**Table of gap between filled and empty levels and maximum atomic spin moment for point defects in crystals that contain tellurium**

I ran PBEsol calculations in GPAW 26.7.0 for 7 point defects in crystals that contain tellurium, and the table collects the resulting gap between filled and empty levels and maximum atomic spin moment. All structures used here come from an earlier relaxation with PBE.

\begin{tabular}{lrrrr}
\hline
crystal & crystal structure & defect & gap between filled and empty levels (eV) & max. spin moment of an atom (μB) \\
\hline
CrGeTe3 & – & 25\% V, sheet & 0.000 & 2.89 \\
MgTe & Cmc2\_1 & Bi-doped, +1.5\% biaxial strain in the (10-10) plane, cell of 32 atoms & 0.240 & 0.21 \\
ZnCdTe2 & P3m1 & Mn-doped, cell of 36 atoms & 0.531 & 4.11 \\
WTe2 & – & W-on-Te antisite, sheet, cell of 36 atoms & 0.000 & 0.81 \\
MgTe2 & Pa-3 & I-doped, cell of 24 atoms & 0.261 & 0.27 \\
TeO2 & P4\_32\_12 & P-doped, cell of 24 atoms & 0.019 & 0.26 \\
Li3SbTe4 & P-43m & As-doped, cell of 32 atoms & 0.000 & 0.24 \\
\hline
\end{tabular}

The gap between filled and empty levels does not say much about the maximum atomic spin moment here. The two do not follow any clear pattern.